### Values of maximum zone-centre phonon frequency without LO shift, lattice parameter a, shear modulus and elastic constant C13 for crystals of space group P3m1 that contain selenium

This table lists the maximum zone-centre phonon frequency without LO shift, lattice parameter a, shear modulus and elastic constant C13 of 10 crystals of space group P3m1 that contain selenium, calculated with SevenNet-0+D3(BJ) in SevenNet.

| crystal | max. phonon at Γ, no LO shift (cm⁻¹) | a (Å) | shear modulus (GPa) | C13 (GPa) |
|---|---|---|---|---|
| Al3Ga5Se6S2 | 479.1 | 3.707 | 14.12 | 7.21 |
| Al4TeSe2S | 471.8 | 3.754 | 14.88 | 13.76 |
| Ga7InSe7S | 296.7 | 3.783 | 16.19 | 10.74 |
| Ga4TeSe3 | 281.9 | 3.840 | 14.39 | 12.13 |
| Ga3InSe4 | 274.7 | 3.838 | 15.22 | 11.28 |
| In4Se3S | 262.7 | 3.985 | 12.30 | 16.05 |
| GaTlSeS | 250.8 | 3.864 | 11.85 | 20.74 |
| GaInTeSe | 239.2 | 4.043 | 8.24 | 12.97 |
| Bi5AsTe3Se3 | 169.7 | 4.246 | 11.21 | 40.14 |
| Hg4TeSe3 | 167.0 | 4.428 | 3.73 | 38.56 |

Crystals with a larger lattice parameter a tend to have a lower maximum zone-centre phonon frequency without LO shift. Compare Ga4TeSe3 with Ga3InSe4. Although the lattice parameter a of Ga4TeSe3 is larger (3.840 Å against 3.838 Å), its maximum zone-centre phonon frequency without LO shift is higher, at 281.9 cm⁻¹ against 274.7 cm⁻¹.

For the 5 crystals that contain sulfur, the mean maximum zone-centre phonon frequency without LO shift comes to 352.2 cm⁻¹. The remaining crystals average 226.5 cm⁻¹. Among these, Al3Ga5Se6S2 has the highest maximum zone-centre phonon frequency without LO shift (479.1 cm⁻¹) and Hg4TeSe3 has the lowest maximum zone-centre phonon frequency without LO shift (167.0 cm⁻¹).